## Calculated Fermi velocities for crystals of the NiAs type

This brief covers 13 crystals of the NiAs type. The Fermi velocities in the table come from my WC calculations in FLEUR. I used structures that had already been relaxed with PBEsol. Unlike the other columns, the mean atomic mass follows from the formula alone.

```
crystal,mean atomic mass (u),mean Fermi velocity (×10⁵ m/s)
PtPb,201.14,7.935
PtSb,158.42,7.578
PtSn,156.90,9.663
BiAs,141.95,7.324
PtGe,133.86,7.817
NiBi,133.84,6.085
PdTe,117.01,5.885
WN,98.92,8.172
NbAs,83.91,2.607
AlI,76.94,5.570
CoAs,66.93,4.846
NbN,53.46,4.722
ZrN,52.62,4.643
```

The highest Fermi velocity in the table belongs to PtSn, at 9.663 ×10⁵ m/s, and the lowest to NbAs, at 2.607 ×10⁵ m/s. Crystals with a higher mean atomic mass mostly have a higher Fermi velocity as well, though not in every case. I note an exception in BiAs and WN. The mean atomic mass is 141.95 u for BiAs and 98.92 u for WN, and the Fermi velocity is 7.324 ×10⁵ m/s and 8.172 ×10⁵ m/s, so the Fermi velocity of BiAs is lower. PtPb compared with PtSn is a further case. Its mean atomic mass is higher (201.14 u vs. 156.90 u), and its Fermi velocity is nevertheless lower (7.935 ×10⁵ m/s vs. 9.663 ×10⁵ m/s).